## Point defects in crystals that contain aluminium: maximum atomic spin moment and maximum gap near the Fermi level

Here are maximum atomic spin moment and maximum gap near the Fermi level for 8 point defects in crystals that contain aluminium. The calculations used HSE03 and were carried out in VASP. Geometries were taken from a PBE relaxation done beforehand.

```json
[
  {"crystal": "AlCl3", "crystal structure": "–", "defect": "Si-doped, sheet, cell of 32 atoms", "max. spin moment of an atom (μB)": 0.317, "max. gap near the Fermi level (eV)": 3.061},
  {"crystal": "ScAl5N6", "crystal structure": "R3", "defect": "S-doped, cell of 24 atoms", "max. spin moment of an atom (μB)": 0.210, "max. gap near the Fermi level (eV)": 4.360},
  {"crystal": "ScAlN2", "crystal structure": "P3m1", "defect": "S-doped, cell of 36 atoms", "max. spin moment of an atom (μB)": 0.182, "max. gap near the Fermi level (eV)": 3.223},
  {"crystal": "AlN", "crystal structure": "zinc blende", "defect": "Cd-doped, cell of 54 atoms", "max. spin moment of an atom (μB)": 0.140, "max. gap near the Fermi level (eV)": 3.396},
  {"crystal": "Al3Ga4As7", "crystal structure": "Cm", "defect": "Al-on-As antisite (site 3 of 7), cell of 42 atoms", "max. spin moment of an atom (μB)": 0.130, "max. gap near the Fermi level (eV)": 0.735},
  {"crystal": "AlGa2P3", "crystal structure": "P3m1", "defect": "P vacancy (site 4 of 6), cell of 35 atoms", "max. spin moment of an atom (μB)": 0.129, "max. gap near the Fermi level (eV)": 0.860},
  {"crystal": "AlInP2", "crystal structure": "P3m1", "defect": "Pb-doped, cell of 36 atoms", "max. spin moment of an atom (μB)": 0.115, "max. gap near the Fermi level (eV)": 0.403},
  {"crystal": "Al8AsP7", "crystal structure": "Pmm2", "defect": "P-on-Al antisite (site 1 of 6), cell of 32 atoms", "max. spin moment of an atom (μB)": 0.000, "max. gap near the Fermi level (eV)": 0.905}
]
```

Crystals with a larger maximum atomic spin moment mostly have a larger maximum gap near the Fermi level as well. Compare Si-doped AlCl3 with Cd-doped AlN. The maximum atomic spin moment of Si-doped AlCl3, 0.317 μB, is larger than the 0.140 μB of Cd-doped AlN. The maximum gap near the Fermi level of Si-doped AlCl3, 3.061 eV, is smaller than the 3.396 eV of Cd-doped AlN. This goes against the tendency. The Al-on-As antisite in Al3Ga4As7 and the P-on-Al antisite in Al8AsP7 likewise break the pattern. The maximum atomic spin moment is larger for the Al-on-As antisite in Al3Ga4As7 (0.130 μB) than for the P-on-Al antisite in Al8AsP7 (0.000 μB). The maximum gap near the Fermi level of the Al-on-As antisite in Al3Ga4As7 (0.735 eV) is still smaller than that of the P-on-Al antisite in Al8AsP7 (0.905 eV).